# Density and mean nearest-neighbour distance for a set of crystals that contain titanium

The table below lists the density and mean nearest-neighbour distance of 12 crystals that contain titanium, which we calculate with PET-OMAD-S in UPET 0.3.1. The mean atomic mass in the table is not a result of the calculations but follows from the formula. Calculations of this kind do not show whether all of these crystals can be made, and some of them exist only on paper.

| crystal | structure | density (g/cm³) | mean nearest-neighbour distance (Å) | mean atomic mass (u) |
|---|---|---|---|---|
| Hf2Ti3N5 | R-3m | 9.31 | 2.15 | 57.06 |
| Ti3NbSi4 | Pmmm | 4.98 | 2.59 | 43.61 |
| ZrTiC2 | C2/m | 5.96 | 2.21 | 40.78 |
| TiWO5 | Pmm2 | 5.68 | 1.83 | 44.53 |
| HfTi3O8 | Pm | 3.58 | 1.85 | 37.51 |
| ZrTiW2C4 | C2/m | 10.77 | 2.15 | 69.35 |
| HfTi | C2 | 9.77 | 2.87 | 113.18 |
| TiNbSi2C4 | P3m1 | 4.26 | 1.94 | 30.62 |
| ZrTi3O8 | C2/m | 4.61 | 1.96 | 30.23 |
| Sr2TiPbO6 | P4/mmm | 6.51 | 2.15 | 52.63 |
| TiGa3N4 | Pm-3m | 6.83 | 2.12 | 39.13 |
| TiSi2O6 | C222 | 2.35 | 1.64 | 22.23 |

On the whole, the mean atomic mass rises with the density, with some exceptions. TiGa3N4 and TiWO5 go against this tendency: TiGa3N4 has the higher density (6.83 g/cm³ against 5.68 g/cm³), yet its mean atomic mass is lower (39.13 u against 44.53 u). Density equals mean atomic mass over volume per atom. For TiWO5 the volume term is 13.0 Å³, for TiGa3N4 it is 9.5 Å³, and this larger volume makes TiWO5 the less dense crystal despite its heavier atoms. Likewise, ZrTi3O8 has a higher density than HfTi3O8 (4.61 g/cm³ versus 3.58 g/cm³) and still has a mean atomic mass that is lower, with 30.23 u against 37.51 u. The lower density of HfTi3O8 compared with ZrTi3O8 comes entirely from volume. Each atom of HfTi3O8 occupies 17.4 Å³, each atom of ZrTi3O8 only 10.9 Å³, and this outweighs the heavier atoms of HfTi3O8. The density ranges from 2.35 g/cm³ for TiSi2O6 to 10.77 g/cm³ for ZrTiW2C4.